The table lists 19 point defects in crystals that contain aluminium with their density of states near the Fermi level and defect formation energy. All values were calculated with r2SCAN in VASP 6.6.1.

<table>
<tr><th>crystal</th><th>crystal structure</th><th>defect</th><th>DOS within 0.4 eV of the Fermi level (states/eV per atom)</th><th>defect formation energy (eV)</th></tr>
<tr><td>Mo2AlN</td><td>P6_3/mmc</td><td>Al-on-Mo antisite, cell of 32 atoms</td><td>0.544</td><td>-0.6</td></tr>
<tr><td>Al4PN3</td><td>P3m1</td><td>P-on-Al antisite (site 4 of 4), cell of 32 atoms</td><td>0.012</td><td>0.6</td></tr>
<tr><td>AlAg</td><td>Pm</td><td>Ag vacancy (site 4 of 4), cell of 31 atoms</td><td>0.304</td><td>0.5</td></tr>
<tr><td>Mn2AlGaSn2</td><td>P4mm</td><td>Sn-on-Ga antisite, cell of 24 atoms</td><td>0.452</td><td>0.6</td></tr>
<tr><td>TiTa2NbAl12</td><td>Pmmm</td><td>Al-on-Ta antisite, cell of 32 atoms</td><td>0.274</td><td>2.5</td></tr>
<tr><td>Al4CuRu</td><td>I422</td><td>Cu vacancy, cell of 23 atoms</td><td>0.465</td><td>1.1</td></tr>
<tr><td>ThAl3</td><td>P6_3/mmc</td><td>Al vacancy, cell of 23 atoms</td><td>0.416</td><td>0.9</td></tr>
<tr><td>Zr2Al3Au</td><td>R-3m</td><td>Al-on-Au antisite, cell of 48 atoms</td><td>0.631</td><td>0.4</td></tr>
<tr><td>TiNbAl2Ru4</td><td>P4/mmm</td><td>Nb vacancy, cell of 31 atoms</td><td>0.672</td><td>5.1</td></tr>
<tr><td>Al6Co3NiRu2</td><td>Pmmm</td><td>Al vacancy (next to 6 Al, 4 Co and 4 Ru), cell of 23 atoms</td><td>0.592</td><td>4.4</td></tr>
<tr><td>YAlSi</td><td>Cmcm</td><td>Al-on-Y antisite, cell of 36 atoms</td><td>0.315</td><td>3.4</td></tr>
<tr><td>NbAl6W</td><td>P4/mmm</td><td>Al vacancy (next to 8 Al, 2 Nb and 2 W), cell of 31 atoms</td><td>0.213</td><td>1.2</td></tr>
<tr><td>Al8Mo3</td><td>C2/m</td><td>Mo vacancy (12-fold site), cell of 32 atoms</td><td>0.209</td><td>1.0</td></tr>
<tr><td>ZrAl2Ga</td><td>I4/mmm</td><td>Ga-on-Al antisite, cell of 36 atoms</td><td>0.303</td><td>0.0</td></tr>
<tr><td>TiTaAl12Mo2</td><td>I4/mmm</td><td>Mo vacancy, cell of 31 atoms</td><td>0.254</td><td>1.7</td></tr>
<tr><td>ScAl2GaP4</td><td>P4/mmm</td><td>Ga-on-Sc antisite, +3% biaxial strain in the (001) plane, cell of 32 atoms</td><td>0.265</td><td>3.4</td></tr>
<tr><td>NaAlSi</td><td>P4/nmm</td><td>Na-on-Al antisite, cell of 24 atoms</td><td>0.203</td><td>1.6</td></tr>
<tr><td>ZrAl3</td><td>I4/mmm</td><td>Zr vacancy, cell of 39 atoms</td><td>0.271</td><td>0.8</td></tr>
<tr><td>TiNbAlC</td><td>P-3m1</td><td>Ti interstitial, cell of 33 atoms</td><td>0.417</td><td>2.9</td></tr>
</table>

The defect formation energy ranges from -0.6 eV for the Al-on-Mo antisite in Mo2AlN to 5.1 eV for the Nb vacancy in TiNbAl2Ru4. Do not look for a pattern between defect formation energy and density of states near the Fermi level here. The table shows none. 3 crystals in the table contain ruthenium. Their mean defect formation energy is 3.5 eV. The rest average 1.3 eV. The defect energies are for neutral defects. Atoms added or removed come from, or go to, the pure elements.